## Point defects in crystals that contain selenium: outward shift of the neighbours, gap between filled and empty levels and defect formation energy

Below are 13 point defects in crystals that contain selenium with their outward shift of the neighbours, gap between filled and empty levels and defect formation energy. All values were calculated with PBE using the unnamed code.

```
crystal,crystal structure,defect,mean outward shift of neighbours (Å),gap between filled and empty levels (eV),defect formation energy (eV)
Zn3CdSeS3,Cm,"Zn-on-Cd antisite, +1.6% biaxial strain in the (001) plane, cell of 32 atoms",-0.137,1.41,-0.208
MgCdSeS,P3m1,"Se-on-S antisite, cell of 36 atoms",0.091,1.39,0.217
Zr2TeSeS2,–,"Te-on-Se antisite, sheet, cell of 36 atoms",0.025,0.03,0.702
Zn3Hg3Te2Se3S,P31m,"Hg-on-Zn antisite, cell of 36 atoms",0.167,0.00,0.849
AgBiP2Se6,–,"P-on-Se antisite (3-fold site), sheet, cell of 30 atoms",-0.105,0.00,1.115
ZnHg2SeS2,P3m1,"Se vacancy, cell of 23 atoms",-0.337,0.48,1.258
Bi2Sb2Te5Se,Cm,"Te vacancy (site 3 of 5), cell of 29 atoms",-0.083,0.37,1.351
Li2ZnSeO,P4/mmm,"Zn-on-Li antisite, cell of 40 atoms",-0.018,0.00,2.043
CdHgSeS,P3m1,"Hg vacancy, cell of 35 atoms",-0.214,0.00,2.086
Cd2SeS,Pm,"S vacancy (site 4 of 4), cell of 31 atoms",-0.217,1.09,2.543
MgZnSe2,P3m1,"Se vacancy (next to 1 Mg and 3 Zn), cell of 35 atoms",-0.060,1.34,3.622
Li2Se,antifluorite,"Se vacancy, cell of 47 atoms",-0.024,1.23,4.512
W2MoSeS5,–,"S-on-W antisite (next to 5 S and 1 Se), sheet, cell of 27 atoms",0.054,0.35,5.750
```

The data show no evident relation between the outward shift of the neighbours and the defect formation energy. The highest defect formation energy belongs to the S-on-W antisite in W2MoSeS5 and the lowest defect formation energy to the Zn-on-Cd antisite in Zn3CdSeS3.

Only neutral defects are considered, with atoms exchanged with the pure elements.